Calculations with r2SCAN in GPAW 26.7.0 gave the density and mean nearest-neighbour distance shown here. The table contains 6 crystals that contain tungsten.

| crystal | structure | density (g/cm³) | mean nearest-neighbour distance (Å) |
|---|---|---|---|
| Zr3W3C5 | Cm | 10.680 | 2.12 |
| HfWC2 | Pmm2 | 13.744 | 2.22 |
| Al2W | Cmmm | 8.749 | 2.65 |
| Ti2WMoCN | Imm2 | 8.843 | 2.04 |
| Ti2AlW2C3 | P3m1 | 9.183 | 2.21 |
| WMo3C4 | P6_3/mmc | 10.325 | 2.20 |

These data show no clear dependence of the density on the mean nearest-neighbour distance. HfWC2 and WMo3C4 agree closely in mean nearest-neighbour distance, with 2.22 Å and 2.20 Å. They differ clearly in density, with 13.744 g/cm³ and 10.325 g/cm³.